Given below are band gaps of 11 crystals that contain yttrium, as calculated with HSE06@PBE using GPAW. Prior to these calculations, all structures had been relaxed with r2SCAN. The mean atomic mass column is fixed by composition and is not a result of the calculations. Calculations like these leave open whether all of the crystals can be made. Some of them are only known on paper.

| crystal | mean atomic mass (u) | band gap (eV) |
|---|---|---|
| Y3AlN4 (Cm) | 44 | 2.86 |
| Y2O3 (Pnma) | 45 | 4.51 |
| Y2SiGeO7 (Cm) | 36 | 6.31 |
| LuYAl2O6 (I-42m) | 41 | 5.65 |
| Y3AlO6 (R3) | 39 | 6.36 |
| Cs2YAgBr6 (Fm-3m) | 94 | 4.55 |
| LaYNb2O8 (P2) | 45 | 5.38 |
| LuYGe2O7 (C2) | 47 | 5.84 |
| Y3AlO6 (Cmc2_1) | 39 | 6.15 |
| La2YAlO6 (P-6m2) | 49 | 4.99 |
| K2YAgBr6 (Fm-3m) | 75 | 4.44 |

Of all entries, Y3AlO6 (R3) has the largest band gap (6.36 eV) and Y3AlN4 the smallest (2.86 eV). A tendency is seen: as the mean atomic mass rises, the band gap mostly falls. Compare La2YAlO6 (mean atomic mass 49 u, band gap 4.99 eV) with Y3AlN4 (mean atomic mass 44 u, band gap 2.86 eV). La2YAlO6 has the higher mean atomic mass, yet the larger band gap. A mean band gap of 5.65 eV is found for the 8 crystals that contain oxygen, against 3.95 eV for the rest.